**Survey of mean nearest-neighbour distance, minimum direct gap and ionisation energy across films that contain sulfur**

This table gives the mean nearest-neighbour distance, minimum direct gap and ionisation energy of 10 films that contain sulfur. The values are results of calculations with PBEsol in VASP 6.6.1.

| crystal | crystal structure | film | mean nearest-neighbour distance (Å) | minimum direct gap (eV) | ionisation energy (eV) |
|---|---|---|---|---|---|
| BaAg2S2(11-20) | P-3m1 | 8.6 Å | 2.612 | 1.07 | 4.046 |
| AlGaS3(010) | Cc | 12.8 Å | 2.230 | 2.14 | 6.438 |
| Cd2TeS(110) | – | 9 Å, S at the surface | 2.585 | 0.99 | 5.530 |
| Cd4HgS5(11-20) | R3m | 6.2 Å | 2.476 | 1.52 | 5.779 |
| Hf3Sn3Se2S10(110) | – | 8 Å, Se at the surface | 2.453 | 0.73 | 6.046 |
| Hg4TeSeS2(010) | Cm | 8.6 Å | 2.540 | 0.67 | 5.291 |
| InS(001) | Pnnm | 3.9 Å | 2.521 | 1.49 | 5.564 |
| Cd5Te4S(11-20) | R3m | 6.8 Å | 2.685 | 1.49 | 5.371 |
| SrCa4S5(11-20) | R-3m | 8.1 Å | 2.724 | 2.42 | 4.448 |
| CuAgS(010) | Pnma | 7.9 Å | 2.259 | 1.55 | 5.508 |

The ionisation energy and the mean nearest-neighbour distance tend to move in opposite directions. Where the ionisation energy is higher, the mean nearest-neighbour distance is mostly smaller. Cd4HgS5(11-20) is an exception. Its ionisation energy is higher than that of CuAgS(010) (5.779 eV against 5.508 eV). Yet its mean nearest-neighbour distance, 2.476 Å, is larger than that of CuAgS(010), 2.259 Å.